The Fermi velocity and density of states near the Fermi level were calculated for 12 crystals of two elements. The method is rev-vdW-DF2. The program is CP2K. The geometries used here were relaxed with another method, PBE. The mean atomic mass is not a calculated result. It follows from the formula.

\begin{tabular}{lrrrr}
\hline
crystal & structure & mean Fermi velocity (×10⁵ m/s) & DOS within 0.2 eV of the Fermi level (states/eV per atom) & mean atomic mass (u) \\
\hline
Li3Ga & Fm-3m & 8.05 & 0.40 & 22.64 \\
CuO & P4\_2/mmc & 3.07 & 0.54 & 39.77 \\
PtW & Pmma & 3.96 & 0.65 & 189.46 \\
InRh & CsCl type & 3.91 & 0.60 & 108.86 \\
Pd2Pt & I4/mmm & 2.81 & 2.08 & 135.97 \\
IrRu & Pmmn & 5.16 & 0.90 & 146.64 \\
InSb & CsCl type & 11.42 & 0.59 & 118.29 \\
InPd & CsCl type & 9.30 & 0.40 & 110.62 \\
Zr2Au & I4/mmm & 4.28 & 0.53 & 126.47 \\
ZrN & rock salt & 10.25 & 0.33 & 52.62 \\
PdPt & I4\_1/amd & 2.70 & 1.98 & 150.75 \\
MoP & WC type & 6.08 & 0.40 & 63.46 \\
\hline
\end{tabular}

Crystals with a higher density of states near the Fermi level mostly have a lower Fermi velocity. IrRu is an exception. Its density of states near the Fermi level is higher than that of CuO (0.90 states/eV per atom against 0.54 states/eV per atom). But its Fermi velocity is higher: 5.16 ×10⁵ m/s against 3.07 ×10⁵ m/s.

The trend likewise fails for InSb and MoP. With 0.59 states/eV per atom, InSb has a higher density of states near the Fermi level than MoP at 0.40 states/eV per atom. But InSb has a higher Fermi velocity: 11.42 ×10⁵ m/s against 6.08 ×10⁵ m/s. Split the table into the 3 crystals that contain platinum and the rest. The mean Fermi velocity is 3.16 ×10⁵ m/s for the first group and 6.84 ×10⁵ m/s for the second.